**Table of volume per atom and formation energy for crystals that contain niobium**

What follows is a table of volume per atom and formation energy for 10 crystals that contain niobium, computed with PBEsol in Quantum ESPRESSO.

| crystal | structure | volume per atom (Å³) | formation energy (eV/atom) |
|---|---|---|---|
| NbWSe4 | Cmmm | 21.71 | -0.382 |
| Nb2VNi | Ama2 | 14.70 | -0.066 |
| Ba2Zr3NbPb2O12 | I4mm | 14.17 | -2.828 |
| NbInO4 | I-4m2 | 13.84 | -2.263 |
| TaNbO5 | P2_1/m | 13.83 | -2.805 |
| Ta3Nb3CN2 | P3m1 | 13.44 | -0.864 |
| Ba2TiNbO6 | P4/mmm | 13.11 | -3.114 |
| TaNbAl2Pb4O12 | I4/mmm | 12.14 | -2.251 |
| Hf2NbN3 | I4/mmm | 11.12 | -1.721 |
| Nb2Cr3WN6 | Cmmm | 9.56 | -0.685 |

The volume per atom ranges from 9.56 Å³ for Nb2Cr3WN6 up to 21.71 Å³ for NbWSe4. If you sort the crystals by volume per atom, the formation energy jumps around without any clear trend. The 3 crystals that contain nitrogen have a mean volume per atom of 11.37 Å³, the others one of 14.79 Å³.